## Table of band gaps for crystals of space group Cm

We ran r2SCAN calculations in VASP for 9 crystals of space group Cm, and the table gives their band gaps. Structural relaxation was done beforehand, with rev-vdW-DF2. The column for mean atomic mass is taken from the formula, not from the calculations.

| crystal | band gap (eV) | mean atomic mass (u) |
|---|---|---|
| Mg2CdGeSe4 | 0.000 | 68.7 |
| MoSnSe2S2 | 0.000 | 72.8 |
| Ti2W2Te7S | 0.000 | 115.7 |
| InB5P2N4 | 0.000 | 23.9 |
| ZnSn7Se8 | 0.394 | 95.5 |
| AlB5P2N4 | 0.745 | 16.6 |
| W4Te7S | 0.764 | 138.4 |
| GaB5P2N4 | 0.920 | 20.1 |
| Mg3GeO4 | 2.494 | 26.2 |

The band gaps do not follow the mean atomic masses in any recognisable pattern.